For 15 crystals of two elements, the table gives the elastic constant C12, Debye temperature, elastic constant C11 and shear modulus as calculated with PBEsol using the unnamed code.

| crystal | C12 (GPa) | elastic Debye temperature (K) | C11 (GPa) | shear modulus (GPa) |
|---|---|---|---|---|
| MoO3 (ReO3 type) | 49.0 | 719.5 | 579.06 | 117.9 |
| NbAl5 (R-3c) | 51.8 | 612.8 | 201.88 | 87.0 |
| Al3Co2 (P-3m1) | 107.2 | 577.4 | 259.41 | 84.8 |
| Ti3N (P6_322) | 134.7 | 553.4 | 264.65 | 76.1 |
| SiO2 (P3_221) | 4.7 | 539.7 | 75.33 | 39.3 |
| NbMo5 (P4/mmm) | 166.1 | 450.7 | 468.14 | 116.1 |
| Ti3Zn (Cu3Au type) | 89.8 | 430.6 | 181.76 | 58.4 |
| W4Mo3 (I4/mmm) | 203.1 | 400.7 | 520.13 | 141.2 |
| LiTi2 (P6_3/mmc) | 53.8 | 368.8 | 107.88 | 27.6 |
| Ta3Pt (Pm-3n) | 134.4 | 307.2 | 458.53 | 101.4 |
| GdAs (rock salt) | 20.3 | 289.4 | 193.66 | 51.1 |
| ThRh2 (cubic Laves) | 160.8 | 262.6 | 229.13 | 56.8 |
| Pd3Se2 (R32) | 108.9 | 255.9 | 167.04 | 35.1 |
| Th5Sn3 (P6_3/mcm) | 71.8 | 199.8 | 142.89 | 36.7 |
| ThRu2 (cubic Laves) | 186.4 | 135.6 | 202.15 | 14.6 |

In most cases, a crystal with a higher elastic constant C11 also has a higher shear modulus. ThRu2 has a higher elastic constant C11 than SiO2 (202.15 GPa against 75.33 GPa). Its shear modulus, at 14.6 GPa, is nevertheless lower than the 39.3 GPa of SiO2. A further exception: Ti3N has a higher elastic constant C11 than NbAl5 (264.65 GPa against 201.88 GPa), while the shear modulus of Ti3N (76.1 GPa) is lower than that of NbAl5 (87.0 GPa). A mean shear modulus of 125.1 GPa holds for the 3 crystals that contain molybdenum, and one of 55.7 GPa for the others.